The table reports densities of states near the Fermi level for 9 crystals of space group Pmm2. These values were not measured but calculated, with optB88-vdW in CP2K. The calculations were carried out on structures that had already been relaxed with PBE. It should be kept in mind that the mean atomic mass follows from the formula and is not a calculated result.

| crystal | DOS within 0.2 eV of the Fermi level (states/eV per atom) | mean atomic mass (u) |
|---|---|---|
| HfTaSnC | 0.662 | 122.5 |
| ZrMoPBr | 0.366 | 74.5 |
| ZrWPBr | 0.325 | 96.5 |
| Zn5Pt3 | 0.327 | 114.0 |
| TaSnPbC | 0.320 | 129.7 |
| LiZrNbAg | 0.942 | 74.7 |
| TaGeSnC | 0.572 | 96.1 |
| In3Cu2Au2Sn | 0.332 | 123.0 |
| ScHf2Nb | 0.947 | 123.7 |

Values of the density of states near the Fermi level range from 0.320 states/eV per atom for TaSnPbC to 0.947 states/eV per atom for ScHf2Nb. No clear relation between density of states near the Fermi level and mean atomic mass is apparent in this table. Nearly matching densities of states near the Fermi level (0.942 states/eV per atom and 0.947 states/eV per atom) are found for LiZrNbAg and ScHf2Nb, yet their mean atomic masses of 74.7 u and 123.7 u are clearly distinct.